**Computed distance to the site's neighbours, substitution energy and change in volume per atom across scandium-doped crystals**

This table holds calculated distance to the site's neighbours, substitution energy and change in volume per atom for 9 scandium-doped crystals. The method was r2SCAN+rVV10, and the program was the unnamed code.

```json
[
  {"crystal": "SnS2", "crystal structure": "P6_3mc", "defect": "Sc-doped, cell of 24 atoms", "mean distance to neighbours (Å)": 2.58, "substitution energy (eV)": -2.50, "change in volume (%)": -2.5},
  {"crystal": "Ge2BiSbTe5", "crystal structure": "R3m", "defect": "Sc-doped, cell of 36 atoms", "mean distance to neighbours (Å)": 2.96, "substitution energy (eV)": -2.81, "change in volume (%)": -0.7},
  {"crystal": "Cu2ZnSnS4", "crystal structure": "I-4", "defect": "Sc-doped, cell of 32 atoms", "mean distance to neighbours (Å)": 2.44, "substitution energy (eV)": -3.10, "change in volume (%)": -0.2},
  {"crystal": "Mg2InAgTe4", "crystal structure": "I-42m", "defect": "Sc-doped, cell of 40 atoms", "mean distance to neighbours (Å)": 2.78, "substitution energy (eV)": -1.71, "change in volume (%)": 0.0},
  {"crystal": "TiSiC2", "crystal structure": "R3m", "defect": "Sc-doped, −1% biaxial strain in the (0001) plane, cell of 64 atoms", "mean distance to neighbours (Å)": 2.14, "substitution energy (eV)": 1.86, "change in volume (%)": 0.4},
  {"crystal": "ZnS", "crystal structure": "P6_3mc", "defect": "Sc-doped, cell of 32 atoms", "mean distance to neighbours (Å)": 2.47, "substitution energy (eV)": -0.48, "change in volume (%)": 2.0},
  {"crystal": "ZnTe", "crystal structure": "zinc blende", "defect": "Sc-doped, cell of 32 atoms", "mean distance to neighbours (Å)": 2.81, "substitution energy (eV)": -0.16, "change in volume (%)": 2.2},
  {"crystal": "LiTaO3", "crystal structure": "R3c", "defect": "Sc-doped, cell of 40 atoms", "mean distance to neighbours (Å)": 2.14, "substitution energy (eV)": 0.02, "change in volume (%)": 2.6},
  {"crystal": "AlNi", "crystal structure": "CsCl type", "defect": "Sc-doped, cell of 32 atoms", "mean distance to neighbours (Å)": 2.67, "substitution energy (eV)": 2.42, "change in volume (%)": 3.9}
]
```

Top of the range in change in volume per atom: Sc-doped AlNi, 3.9 %. Bottom: Sc-doped SnS2, -2.5 %. In most cases, where the change in volume per atom is larger, the substitution energy is higher.

Compare Sc-doped Cu2ZnSnS4 and Sc-doped SnS2. Sc-doped Cu2ZnSnS4 has the larger change in volume per atom, -0.2 % against -2.5 %. Its substitution energy, -3.10 eV, is still lower than the -2.50 eV of Sc-doped SnS2. The same break in the trend appears for Sc-doped ZnTe and Sc-doped TiSiC2. The change in volume per atom of Sc-doped ZnTe (2.2 %) is larger than that of Sc-doped TiSiC2 (0.4 %). Even so, the substitution energy of Sc-doped ZnTe (-0.16 eV) is lower than that of Sc-doped TiSiC2 (1.86 eV).

The defects carry no charge. Atoms added or removed are exchanged with the pure elements.